## Calculated mean nearest-neighbour distance and density for crystals that contain manganese

For 16 crystals that contain manganese I calculated the mean nearest-neighbour distance and density with MACE-MPA-0, using MACE 0.3.16, and collected the results below. No calculation is behind the mean atomic mass. It is read off the formula.

<table>
<tr><th>crystal</th><th>structure</th><th>mean nearest-neighbour distance (Å)</th><th>density (g/cm³)</th><th>mean atomic mass (u)</th></tr>
<tr><td>MnSn2</td><td>Fddd</td><td>2.7961</td><td>7.96</td><td>97.5</td></tr>
<tr><td>Cs2MnAuCl6</td><td>P-3m1</td><td>2.7875</td><td>3.96</td><td>73.0</td></tr>
<tr><td>MnNiTe2</td><td>P-3m1</td><td>2.7391</td><td>7.36</td><td>92.2</td></tr>
<tr><td>MnSb</td><td>NiAs type</td><td>2.7309</td><td>7.27</td><td>88.3</td></tr>
<tr><td>MnFePt2</td><td>I-4m2</td><td>2.6900</td><td>14.44</td><td>125.2</td></tr>
<tr><td>MnCoPdPt</td><td>Pmmm</td><td>2.6889</td><td>12.20</td><td>103.8</td></tr>
<tr><td>MnCuSb</td><td>I-4m2</td><td>2.6470</td><td>6.99</td><td>80.1</td></tr>
<tr><td>Ti2VMn2Zn3</td><td>Amm2</td><td>2.5743</td><td>6.56</td><td>56.6</td></tr>
<tr><td>MnMo6Se8</td><td>R-3</td><td>2.5633</td><td>6.88</td><td>84.2</td></tr>
<tr><td>Mn2Ni5Pt</td><td>Cmmm</td><td>2.5412</td><td>10.22</td><td>74.8</td></tr>
<tr><td>Mn2Fe3Ni7</td><td>Fmmm</td><td>2.4978</td><td>8.35</td><td>57.4</td></tr>
<tr><td>LiMn2S4</td><td>spinel</td><td>2.3657</td><td>3.32</td><td>35.0</td></tr>
<tr><td>MnGa2S4</td><td>I-4</td><td>2.3249</td><td>3.43</td><td>46.1</td></tr>
<tr><td>Mn3Co4WP4</td><td>Pm</td><td>2.2514</td><td>8.58</td><td>59.0</td></tr>
<tr><td>Ti2MnPbO6</td><td>P4/mmm</td><td>2.1096</td><td>6.20</td><td>45.4</td></tr>
<tr><td>Sr2MnGeO6</td><td>P-3m1</td><td>2.0960</td><td>5.08</td><td>39.9</td></tr>
</table>

Density and mean atomic mass tend to move together here. The crystals with a higher density mostly show a higher mean atomic mass. Compare Mn2Fe3Ni7 and MnMo6Se8: Mn2Fe3Ni7 has a density of 8.35 g/cm³ and MnMo6Se8 one of 6.88 g/cm³, so Mn2Fe3Ni7 has the higher density. Its mean atomic mass is lower, though: 57.4 u for Mn2Fe3Ni7, 84.2 u for MnMo6Se8. Density is mean atomic mass over volume per atom. For MnMo6Se8 the atoms are heavier than for Mn2Fe3Ni7, but the volume per atom is larger too, 20.3 Å³ against 11.4 Å³, and by enough to make MnMo6Se8 the less dense of the two. For the 3 crystals that contain platinum, the density averages 12.29 g/cm³. The others average 6.30 g/cm³. The density runs from 3.32 g/cm³ for LiMn2S4 up to 14.44 g/cm³ for MnFePt2.